**Table of bulk modulus and longitudinal speed of sound for elemental crystals**

For each of 14 elemental crystals, the table gives the bulk modulus and longitudinal speed of sound as calculated with MACE-MPA-0 in MACE 0.3.16.

```
crystal,structure,bulk modulus (GPa),longitudinal speed of sound (km/s)
Ac,fcc,32.49,2.7
Hf,hcp,118.82,3.8
Pd,fcc,140.53,4.2
Sn,hcp,47.34,2.7
Ge,P6_3/mmc,76.83,5.2
Sb,Pm-3m,46.51,3.4
Sc,P6/mmm,49.42,5.2
Ca,fcc,16.24,4.0
Y,fcc,41.98,3.9
Ag,hcp,79.80,3.4
Ir,fcc,447.09,5.8
La,fcc,23.13,2.7
Ni,fcc,216.08,6.2
Ru,hcp,355.17,7.3
```

Crystals with a higher longitudinal speed of sound tend to have a higher bulk modulus as well. The tendency does not hold for Ca and Sn. Here the crystal with the higher longitudinal speed of sound, Ca (4.0 km/s against 2.7 km/s), has the lower bulk modulus (16.24 GPa against 47.34 GPa). Another exception is found for Sc and Hf. Of the two, Sc has the higher longitudinal speed of sound, at 5.2 km/s against 3.8 km/s, but its bulk modulus (49.42 GPa) is lower than that of Hf (118.82 GPa). Of the crystals listed, Ir has the highest bulk modulus (447.09 GPa) and Ca the lowest bulk modulus (16.24 GPa).